**Net spin moment per atom and formation energy in a set of crystals that contain manganese**

Below are 6 crystals that contain manganese. Their net spin moment per atom and formation energy come from PBEsol calculations carried out in GPAW. Only the mean atomic mass is taken from the formula. The other values are calculated.

```
crystal    structure  net moment per atom (μB)  mean atomic mass (u)  formation energy (eV/atom)
NaMnF4          Cmmm                     0.667                    26                       -2.49
MnCrP8            C2                     0.128                    35                       -0.38
SrMnSi        P4/nmm                     0.664                    57                       -0.30
Mn2SeSO8        Amm2                     0.833                    29                       -1.16
HfTiMn2O6         R3                     0.000                    43                       -2.47
Mn6AlGa         Cmmm                     0.374                    53                       -0.09
```

Crystals with a higher mean atomic mass mostly have a higher formation energy as well. The tendency does not hold for SrMnSi and Mn6AlGa. Although SrMnSi has the higher mean atomic mass, 57 u compared with 53 u, its formation energy of -0.30 eV/atom is lower than the -0.09 eV/atom of Mn6AlGa. Among these crystals, NaMnF4 has the lowest formation energy, -2.49 eV/atom, while that of Mn6AlGa is highest, -0.09 eV/atom.